Density of states near the Fermi level, distance to the site's neighbours, change in volume per atom and substitution energy in point defects in crystals that contain titanium

The density of states near the Fermi level, distance to the site's neighbours, change in volume per atom and substitution energy of 9 point defects in crystals that contain titanium were calculated with r2SCAN+rVV10 in the unnamed code and are tabulated below.

```
crystal     crystal structure                      defect  DOS within 0.4 eV of the Fermi level (states/eV per atom)  mean distance to neighbours (Å)  change in volume (%)  substitution energy (eV)
Zr3TiTe7Se               P3m1   P-doped, cell of 36 atoms                                                        0.3                            2.539                 −1.45                       0.8
TiAg                   P4/nmm  Cu-doped, cell of 32 atoms                                                        0.5                            2.852                 −0.95                       0.2
TiN                 rock salt  Ni-doped, cell of 32 atoms                                                        0.4                            2.118                 −0.23                       4.4
TiCoSi                  P-62m  Fe-doped, cell of 27 atoms                                                        0.6                            2.600                  0.08                       0.5
Ti2O                CdI2 type   F-doped, cell of 27 atoms                                                        0.4                            2.218                  0.82                       2.2
TiCo2             cubic Laves  Hf-doped, cell of 24 atoms                                                        1.3                            2.795                  1.30                      −0.2
Ti                     P6/mmm  Bi-doped, cell of 36 atoms                                                        1.1                            2.930                  1.47                       0.2
TiW2CN2                 P-6m2  Bi-doped, cell of 24 atoms                                                        0.3                            2.360                  3.96                       8.2
HfTi7N4                  Amm2   S-doped, cell of 24 atoms                                                        0.5                            2.268                  4.23                       1.8
```

Substitution energy and density of states near the Fermi level tend to move in opposite directions, a higher substitution energy mostly going with a lower density of states near the Fermi level. Ni-doped TiN departs from this: its substitution energy is higher than that of P-doped Zr3TiTe7Se (4.4 eV against 0.8 eV), yet its density of states near the Fermi level is higher (0.4 states/eV per atom against 0.3 states/eV per atom).

The defects are neutral, and their energies refer to atoms exchanged with the pure elements.